**Elastic constant C44, Debye temperature and basal-plane lattice thermal conductivity at 300 K of crystals of space group I-4m2 from calculation**

We calculated the elastic constant C44, Debye temperature and basal-plane lattice thermal conductivity at 300 K of 13 crystals of space group I-4m2 with PET-OMat-S in UPET 0.3.1, and the table collects the results.

| crystal | C44 (GPa) | elastic Debye temperature (K) | basal-plane lattice thermal conductivity at 300 K (W/(m K)) |
|---|---|---|---|
| GaIn2Bi3 | 21 | 147.3 | 4.48 |
| ZnCd2Te2Se | 22 | 178.7 | 5.86 |
| GaIn2Sb3 | 27 | 194.2 | 8.70 |
| AlGa2In2Sb5 | 30 | 216.9 | 10.96 |
| GaIn2As3 | 36 | 251.2 | 14.42 |
| AlGa2Sb3 | 38 | 262.1 | 29.83 |
| MgZn2Se2S | 30 | 279.6 | 13.20 |
| Al3Sb2As | 40 | 306.7 | 30.32 |
| Ga3SbP2 | 47 | 329.2 | 22.53 |
| AlGa2SbP2 | 47 | 348.2 | 19.11 |
| Al2In3P5 | 48 | 357.8 | 30.20 |
| AlGa2In2P5 | 51 | 364.2 | 35.71 |
| Al3As2P | 53 | 422.9 | 49.90 |

Comparing any two crystals, the one with the higher basal-plane lattice thermal conductivity at 300 K usually has the higher elastic constant C44 too. AlGa2Sb3 and AlGa2SbP2 go against this tendency: AlGa2Sb3 has the higher basal-plane lattice thermal conductivity at 300 K (29.83 W/(m K) against 19.11 W/(m K)), yet its elastic constant C44, 38 GPa, is lower than that of AlGa2SbP2, 47 GPa.

Replacing one element by the next one down its group lowers the basal-plane lattice thermal conductivity at 300 K each time: GaIn2As3 14.42 W/(m K), GaIn2Sb3 8.70 W/(m K), GaIn2Bi3 4.48 W/(m K). Averaged over the 7 crystals that contain aluminium, the basal-plane lattice thermal conductivity at 300 K is 29.43 W/(m K). For the remaining crystals the mean is 11.53 W/(m K). The basal-plane lattice thermal conductivity at 300 K ranges from 4.48 W/(m K) for GaIn2Bi3 to 49.90 W/(m K) for Al3As2P.